Below you find the maximum shift of a host atom, defect formation energy, density of states near the Fermi level and outward shift of the neighbours for 14 point defects in crystals that contain zirconium. The numbers are calculated values. We used PBEsol in VASP 6.6.1.

| crystal | crystal structure | defect | max. shift of a host atom (Å) | defect formation energy (eV) | DOS within 0.4 eV of the Fermi level (states/eV per atom) | mean outward shift of neighbours (Å) |
|---|---|---|---|---|---|---|
| Zr3Hf | P-6m2 | Zr-on-Hf antisite, cell of 36 atoms | 0.011 | 0.00 | 1.042 | 0.01 |
| MgZrHf2 | Pmm2 | Zr-on-Hf antisite (site 3 of 4), cell of 24 atoms | 0.015 | −0.01 | 1.035 | 0.01 |
| ZrHfNbN3 | I4mm | Nb-on-Hf antisite, cell of 30 atoms | 0.059 | 1.61 | 0.348 | 0.03 |
| Zr2Ga | I4/mcm | Zr-on-Ga antisite, cell of 24 atoms | 0.060 | 0.58 | 0.915 | 0.05 |
| Zr5Al2C3 | R-3m | C vacancy (site 2 of 2), cell of 29 atoms | 0.066 | 3.09 | 0.441 | 0.06 |
| Zr2TaC3 | P-3m1 | Zr vacancy, cell of 23 atoms | 0.075 | 8.13 | 0.301 | 0.07 |
| ZrHf3C2N2 | Pmm2 | N vacancy (next to 6 Hf), cell of 31 atoms | 0.092 | 3.79 | 0.226 | 0.07 |
| ZrN | NiAs type | Zr vacancy, +0.8% biaxial strain in the (0001) plane, cell of 35 atoms | 0.116 | 4.72 | 0.275 | 0.11 |
| ZrHf2TiSi8 | C222 | Si vacancy (next to 2 Hf, 9 Si, 1 Ti and 2 Zr), cell of 23 atoms | 0.126 | 2.61 | 0.441 | −0.01 |
| ZrHfAl4C5 | R3m | Hf-on-Al antisite (site 2 of 4), cell of 33 atoms | 0.138 | −0.53 | 0.116 | 0.09 |
| ZrHf2W3N6 | P-6 | W vacancy (6-fold site), cell of 35 atoms | 0.149 | 2.61 | 0.176 | 0.13 |
| ZrTiCN | P4/mmm | N vacancy, cell of 31 atoms | 0.171 | 2.62 | 0.288 | 0.13 |
| ZrCuSiAs | P4/nmm | As-on-Cu antisite, cell of 32 atoms | 0.216 | 2.46 | 0.287 | 0.10 |
| Zr2Fe | I4/mcm | Fe-on-Zr antisite, cell of 24 atoms | 0.227 | 0.89 | 1.127 | −0.08 |

- Crystals with a larger outward shift of the neighbours tend to have a lower density of states near the Fermi level.
- Take the N vacancy in ZrTiCN and the Hf-on-Al antisite in ZrHfAl4C5. The outward shift of the neighbours of the N vacancy in ZrTiCN is larger, 0.13 Å against 0.09 Å. But its density of states near the Fermi level is higher, 0.288 states/eV per atom against 0.116 states/eV per atom.
- The As-on-Cu antisite in ZrCuSiAs and the N vacancy in ZrHf3C2N2 are another exception. The As-on-Cu antisite in ZrCuSiAs has the larger outward shift of the neighbours (0.10 Å against 0.07 Å). Yet its density of states near the Fermi level is higher: 0.287 states/eV per atom against 0.226 states/eV per atom.
- The mean outward shift of the neighbours is 0.09 Å for the 5 crystals that contain nitrogen. It is 0.03 Å for all the others.

Each defect is neutral. Its energy is counted for atoms exchanged with the pure elements.